## Calculated electron affinity and mean nearest-neighbour distance of single layers

The following table holds calculated values. It gives the electron affinity and mean nearest-neighbour distance for 11 single layers. The calculations used optB88-vdW in SIESTA.

| crystal | electron affinity (eV) | mean nearest-neighbour distance (Å) |
|---|---|---|
| ZrSnO4 | 5.9 | 2.1297 |
| HfBrN | 4.1 | 2.3388 |
| Al2SeS | 4.0 | 2.4230 |
| ZrHfP2ICl | 4.6 | 2.6331 |
| HfSe2 | 5.1 | 2.6889 |
| Zr2HfSe6 | 5.3 | 2.6984 |
| ZrSe2 | 5.3 | 2.7105 |
| HfSn2Se6 | 6.2 | 2.7382 |
| CaCl2 | 2.6 | 2.7526 |
| SnSe2 | 5.5 | 2.7771 |
| PbBr2 | 4.3 | 3.0825 |

No clear link between the electron affinity and the mean nearest-neighbour distance appears in this table. The 3 crystals that contain tin have a mean electron affinity of 5.9 eV. The remaining crystals have a mean of 4.4 eV. HfSn2Se6 has the largest electron affinity in the table, at 6.2 eV. CaCl2 has the smallest, at 2.6 eV.